**Band gaps of crystals with the rock-salt structure that contain nitrogen**

We calculated the band gaps of 6 crystals with the rock-salt structure that contain nitrogen. The method was MS2, and the program was GPAW. The atomic positions and cells had been relaxed with r2SCAN before these runs. Unlike the other columns, the mean atomic mass follows directly from the formula.

| crystal | mean atomic mass (u) | band gap (eV) |
|---|---|---|
| NbN | 53.5 | 0.000 |
| TiN | 30.9 | 0.000 |
| InN | 64.4 | 0.000 |
| ScN | 29.5 | 0.288 |
| GaN | 41.9 | 0.816 |
| BN | 12.4 | 1.411 |

Crystals with a larger band gap mostly have a lower mean atomic mass. There are exceptions. TiN and GaN are a counterexample. With 0.816 eV against 0.000 eV, GaN has the larger band gap. But its mean atomic mass is higher: 41.9 u, against 30.9 u for TiN.